Iron-doped crystals: distance to the site's neighbours and substitution energy

Here we compare 9 iron-doped crystals by their distance to the site's neighbours and substitution energy. Every value comes from a PBEsol calculation in Quantum ESPRESSO 7.5.

```
crystal	crystal structure	defect	mean distance to neighbours (Å)	substitution energy (eV)
Pd	fcc	Fe-doped, cell of 27 atoms	2.697	1.010
Ru	fcc	Fe-doped, cell of 27 atoms	2.651	0.249
AlRu	CsCl type	Fe-doped, cell of 32 atoms	2.610	0.448
TiAlRu2	Heusler	Fe-doped, cell of 32 atoms	2.607	0.595
TiMnO3	R-3	Fe-doped, cell of 40 atoms	2.074	5.273
MgZn2O3	P3m1	Fe-doped, cell of 36 atoms	1.951	1.429
BaSrTi2O6	I4mm	Fe-doped, cell of 30 atoms	1.913	6.345
BaTiO3	R3m	Fe-doped, −3% biaxial strain in the (0001) plane, cell of 35 atoms	1.910	6.323
SiC	P6_3mc	Fe-doped, cell of 32 atoms	1.886	3.519
```

Sort the crystals by substitution energy, and their distances to the site's neighbours mostly run the other way. Compare Fe-doped Pd with Fe-doped AlRu. The substitution energy is higher for Fe-doped Pd, 1.010 eV against 0.448 eV, and still the distance to the site's neighbours of Fe-doped Pd is larger: 2.697 Å against 2.610 Å. Fe-doped BaSrTi2O6 and Fe-doped SiC break the pattern too. Fe-doped BaSrTi2O6 has the higher substitution energy, 6.345 eV against 3.519 eV, yet its distance to the site's neighbours of 1.913 Å is larger than the 1.886 Å of Fe-doped SiC. Fe-doped BaSrTi2O6 has the highest substitution energy in the table, 6.345 eV, while Fe-doped Ru has the lowest, 0.249 eV. The defect energies apply to neutral defects and count atoms as exchanged with the pure elements.